Calculated change in volume per atom and distance to the site's neighbours for point defects in crystals that contain tungsten

Calculations with PET-OMat-S in UPET gave the change in volume per atom and distance to the site's neighbours of the 12 point defects in crystals that contain tungsten listed here.

```
crystal,crystal structure,defect,change in volume (%),mean distance to neighbours (Å)
SrCaW2O8,I-4,"V-doped, cell of 24 atoms",-1.10,1.7561
WP2,Cmc2_1,6.25% C,-2.62,1.8745
ZnWO4,P2/c,"V-doped, cell of 24 atoms",-1.85,1.9491
V3Al2WC2,P3m1,"Mo-doped, cell of 32 atoms",0.68,2.0916
W2MoC3,P-6m2,"B-doped, cell of 24 atoms",0.67,2.2289
WMoN2,P3m1,12.5% In,2.10,2.3659
WB,I4_1/amd,25% Ta,1.79,2.3920
WB2,P6_3/mmc,25% Ta,1.51,2.4040
W2Si3Ge,I4_1md,"Ga-doped, cell of 24 atoms",0.72,2.6848
W,bcc,6.25% Nb,0.69,2.7773
W5Mo,Cmmm,10% Ta,0.90,2.7855
Ti2WMoSi4,Pmm2,"Zr-doped, cell of 32 atoms",1.63,2.8484
```

At 2.8484 Å, Zr-doped Ti2WMoSi4 showed the largest distance to the site's neighbours of the table. V-doped SrCaW2O8 showed the smallest distance to the site's neighbours, at 1.7561 Å. As a tendency, the change in volume per atom was larger for crystals with a larger distance to the site's neighbours. W with 6.25% Nb was an exception when compared with WMoN2 with 12.5% In. Its distance to the site's neighbours was larger, 2.7773 Å against 2.3659 Å, and yet its change in volume per atom was smaller, 0.69 % against 2.10 %.